Listed here are elastic constant C13, minimum direct gap and transverse speed of sound for 11 crystals of space group R-3m that contain sulfur. The values were obtained from calculations with PBEsol in VASP 6.6.1.

| crystal | C13 (GPa) | minimum direct gap (eV) | transverse speed of sound (km/s) |
|---|---|---|---|
| InAuS2 | 57.16 | 1.0 | 1.499 |
| BaSnS2 | 43.47 | 1.3 | 2.353 |
| CaMgS2 | 42.06 | 3.6 | 4.039 |
| SnPb4Te3S2 | 39.71 | 0.2 | 1.922 |
| CsBiS2 | 28.49 | 1.6 | 2.002 |
| LiScS2 | 27.71 | 2.4 | 3.792 |
| CsYS2 | 26.52 | 2.5 | 2.550 |
| CsLaS2 | 25.06 | 2.5 | 2.228 |
| Cs2HgS2O6 | 20.89 | 1.9 | 1.300 |
| Cs2ZnS2O6 | 16.60 | 4.2 | 2.103 |
| Cs2MgS2O6 | 14.64 | 4.8 | 2.335 |

The elastic constant C13 is highest for InAuS2 and lowest for Cs2MgS2O6, with values of 57.16 GPa and 14.64 GPa respectively. Where the elastic constant C13 is higher, the minimum direct gap is usually smaller.

Not all crystals follow this pattern. For CaMgS2, the elastic constant C13 is 42.06 GPa and thus higher than the 20.89 GPa of Cs2HgS2O6, while the minimum direct gap of CaMgS2 (3.6 eV) is larger than that of Cs2HgS2O6 (1.9 eV). Another exception is found for BaSnS2 and SnPb4Te3S2. Although BaSnS2 has the higher elastic constant C13 (43.47 GPa against 39.71 GPa), its minimum direct gap of 1.3 eV is larger than that of SnPb4Te3S2 (0.2 eV). The mean elastic constant C13 is 22.03 GPa for the 6 crystals that contain caesium and 42.02 GPa for all others.